### Computed substitution energy, change in volume per atom and distance to the site's neighbours for point defects in crystals that contain molybdenum

Using PBEsol as implemented in VASP 6.6.1, we obtain the substitution energy, change in volume per atom and distance to the site's neighbours of 7 point defects in crystals that contain molybdenum, shown in the table.

```
crystal    crystal structure                      defect  substitution energy (eV)  change in volume (%)  mean distance to neighbours (Å)
NaMo3Se3              P6_3/m  Li-doped, cell of 28 atoms                      0.28                −0.747                           3.3583
TaNbMoP3                  R3   S-doped, cell of 24 atoms                      0.08                −0.149                           2.4864
WMoSi4                    P2  Re-doped, cell of 36 atoms                      0.64                −0.112                           2.6128
Re2MoSe4                  P1   W-doped, cell of 28 atoms                      0.12                −0.088                           2.6180
WMoN2                   P3m1  Nb-doped, cell of 32 atoms                     −1.69                 0.300                           2.1894
W2MoSi6                 Fmmm  Ge-doped, cell of 27 atoms                      0.71                 0.631                           2.6366
ReMoTe2S2               Imm2  In-doped, cell of 24 atoms                      1.51                 6.189                           2.6318
```

The distance to the site's neighbours ranges from 2.1894 Å for Nb-doped WMoN2 to 3.3583 Å for Li-doped NaMo3Se3. The distance to the site's neighbours and the substitution energy follow a common tendency, with a larger distance to the site's neighbours generally going with a higher substitution energy.

The tendency does not hold for Li-doped NaMo3Se3 and In-doped ReMoTe2S2. With a distance to the site's neighbours of 3.3583 Å, Li-doped NaMo3Se3 exceeds In-doped ReMoTe2S2 (2.6318 Å) in this respect, but its substitution energy of 0.28 eV is lower than that of In-doped ReMoTe2S2, which is 1.51 eV. Separating the 3 crystals that contain tungsten from the rest gives mean values of distance to the site's neighbours of 2.4796 Å and 2.7736 Å, respectively. Close agreement in distance to the site's neighbours, 2.6180 Å for W-doped Re2MoSe4 and 2.6318 Å for In-doped ReMoTe2S2, comes with a clear difference in substitution energy, 0.12 eV and 1.51 eV. The energies given here are for neutral defects, with the pure elements as the source and sink of atoms.